Below are 10 crystals of three elements with their minimum direct gaps, calculated with PBE+D3(BJ) using Quantum ESPRESSO. The crystal structures were relaxed beforehand with PBE. The mean atomic mass is not a calculated result. It follows from the formula.

| crystal | mean atomic mass (u) | minimum direct gap (eV) |
|---|---|---|
| ZnCd2S3 (I-4m2) | 64 | 1.246 |
| Ca3PbF8 (Cmmm) | 40 | 5.135 |
| CdZnS2 (R3m) | 60 | 1.242 |
| LiBO2 (I-42d) | 12 | 7.494 |
| CdHgS2 (P-4m2) | 94 | 0.179 |
| CuSbSe2 (Pnma) | 86 | 0.623 |
| Ba3BiN (P6_3/mmc) | 127 | 0.732 |
| NaAg4Br5 (C2/m) | 85 | 1.232 |
| LaLuO3 (P3m1) | 72 | 4.462 |
| Bi2SeO2 (I4/mmm) | 106 | 1.328 |

Where the mean atomic mass is higher, the minimum direct gap is usually smaller. Compare Bi2SeO2 and NaAg4Br5. The mean atomic mass is 106 u for Bi2SeO2 and 85 u for NaAg4Br5, so Bi2SeO2 has the higher mean atomic mass. Still, its minimum direct gap of 1.328 eV is larger than the 1.232 eV of NaAg4Br5.